## Surface energy, mean nearest-neighbour distance and work function in films with (010) faces

This table covers 8 films with (010) faces. Its columns give the surface energy, mean nearest-neighbour distance and work function. The numbers come from PBEsol calculations run in VASP 6.6.1.

| crystal | crystal structure | film | surface energy (J/m²) | mean nearest-neighbour distance (Å) | work function (eV) |
|---|---|---|---|---|---|
| CoB(010) | Cmcm | 14.3 Å | 2.90 | 1.95 | 5.16 |
| TaNbW2Mo2(010) | Amm2 | 6.8 Å | 3.18 | 2.71 | 4.82 |
| NbMo2(010) | Fmmm | 6.8 Å | 2.99 | 2.70 | 4.73 |
| TiNiGe(010) | Pnma | 5.6 Å | 2.46 | 2.39 | 4.61 |
| NiCu5(010) | C2/m | 15.1 Å | 1.95 | 2.47 | 4.51 |
| NiCu3(010) | C2/m | 5.0 Å | 2.12 | 2.40 | 4.46 |
| Sb2Te3(010) | Immm | 12.5 Å | 0.23 | 2.95 | 4.30 |
| HfWO4(010) | Cmmm | 10.4 Å | 1.03 | 1.98 | 3.44 |

Let us start with the work function. CoB(010) has the largest work function in the table, at 5.16 eV. HfWO4(010) has the smallest, at 3.44 eV. The work function and the surface energy tend to move together. Where the work function is larger, the surface energy is usually higher too. A few crystals may not follow this. The trend has exceptions, and CoB(010) and TaNbW2Mo2(010) are one example. CoB(010) has a larger work function than TaNbW2Mo2(010) (5.16 eV versus 4.82 eV). Still, the surface energy of CoB(010) is lower (2.90 J/m² versus 3.18 J/m²).